Calculated electron affinity and maximum atomic spin moment of films that contain oxygen

Each row of the table is one of 8 films that contain oxygen. The columns give the electron affinity and maximum atomic spin moment. These are results of r2SCAN calculations in the unnamed plane-wave code. The crystal structures were relaxed beforehand with PBEsol.

```
crystal         crystal structure                     film  electron affinity (eV)  max. spin moment of an atom (μB)
Ti3O5(001)                   Cmcm                    5.0 Å                   3.669                              0.00
Zn2CuGeO4(110)                  –   8 Å, Ge at the surface                   4.571                              0.62
HfVO4(001)                   P2_1                    9.9 Å                   2.820                              0.90
NiWO4(001)                   P2/c                    9.8 Å                   5.258                              1.61
TiNiO3(0001)                  R-3                   18.1 Å                   7.014                              1.61
TiCrO4(100)                Pmn2_1                    8.7 Å                   5.817                              2.13
Sr3Fe2O5(010)                Immm                    3.8 Å                   1.532                              3.10
GdGa2InO6(100)                  –  13 Å, Gd at the surface                   3.890                              6.81
```

The maximum atomic spin moment ranges from 0.00 μB for Ti3O5(001) to 6.81 μB for GdGa2InO6(100). There is no clear link between the maximum atomic spin moment and the electron affinity in this set.